For 10 films that contain lead, I calculated the band gap, electron affinity and ionisation energy with PBE in VASP. The results are in the table below.

| crystal | crystal structure | film | band gap (eV) | electron affinity (eV) | ionisation energy (eV) |
|---|---|---|---|---|---|
| Cs2PbCl6(110) | Fm-3m | 7.7 Å | 1.59 | 5.7 | 7.29 |
| BaPbCl4(110) | – | 10 Å, Pb at the surface | 3.59 | 3.2 | 6.81 |
| PbF2(001) | Pnma | 11.7 Å | 4.37 | 2.1 | 6.52 |
| HfPbS3(010) | Pnma | 5.7 Å | 1.73 | 4.0 | 5.76 |
| LiPbIO(010) | C2/m | 4.1 Å | 3.10 | 2.2 | 5.27 |
| PbTe(110) | rock salt | 13.9 Å | 0.85 | 3.9 | 4.78 |
| Pb3Se2S(11-20) | P-3m1 | 8.7 Å | 1.25 | 3.5 | 4.73 |
| Pb3Te2S(10-10) | P-3m1 | 11.7 Å | 0.42 | 4.1 | 4.56 |
| PbSnS2(110) | Pmc2_1 | 5.9 Å | 1.17 | 3.3 | 4.48 |
| YPbPS(110) | P4/mmm | 5.8 Å | 0.33 | 2.9 | 3.21 |

Of the crystals in the table, PbF2(001) has the largest band gap, at 4.37 eV, and YPbPS(110) has the smallest band gap, at 0.33 eV. Crystals with a larger band gap tend, on the whole, to have a higher ionisation energy as well. This does not hold for PbF2(001) and Cs2PbCl6(110). The band gap of PbF2(001) is larger, at 4.37 eV against 1.59 eV, but its ionisation energy is lower, at 6.52 eV against 7.29 eV. Of the crystals in the table, 5 contain sulfur. Their mean band gap is 0.98 eV, while that of the others is 2.70 eV.